Calculated values of volume per atom and density for crystals that contain selenium

In the table that follows, 9 crystals that contain selenium are listed together with their volume per atom and density. These values were not measured but calculated, with PBE in VASP 6.6.1. The mean atomic mass listed in the table followed from the formula alone, not from the calculations.

```
crystal      structure  volume per atom (Å³)  density (g/cm³)  mean atomic mass (u)
SbSe5              R3m                  48.0            2.979                  86.1
Be3TeSe2          P6mm                  27.2            3.179                  52.1
BeSe3          P-42_1m                  25.7            3.971                  61.5
GaSe2      cubic Laves                  23.9            5.271                  75.9
LuSc4Se3         Pm-3m                  22.5            5.451                  74.0
Zn3Se         P6_3/mmc                  19.2            5.948                  68.8
Ge3Se5           Im-3m                  20.7            6.135                  76.6
In2PtSe5          P3m1                  26.9            6.331                 102.4
In2Ni3Se2         R-3m                  17.7            7.537                  80.5
```

The values of the density spanned the range between SbSe5, with 2.979 g/cm³, and In2Ni3Se2, with 7.537 g/cm³. As a tendency, the density decreased across the table as the volume per atom increased. This did not hold for In2PtSe5 and LuSc4Se3. The volume per atom of In2PtSe5 was larger (26.9 Å³ against 22.5 Å³), while its density was higher (6.331 g/cm³ against 5.451 g/cm³). In2PtSe5 turned out denser than LuSc4Se3 despite its larger volume per atom, because its atoms were heavier on average. The mean atomic masses were 102.4 u and 74.0 u, and since density is mass over volume per atom, this accounted for the result.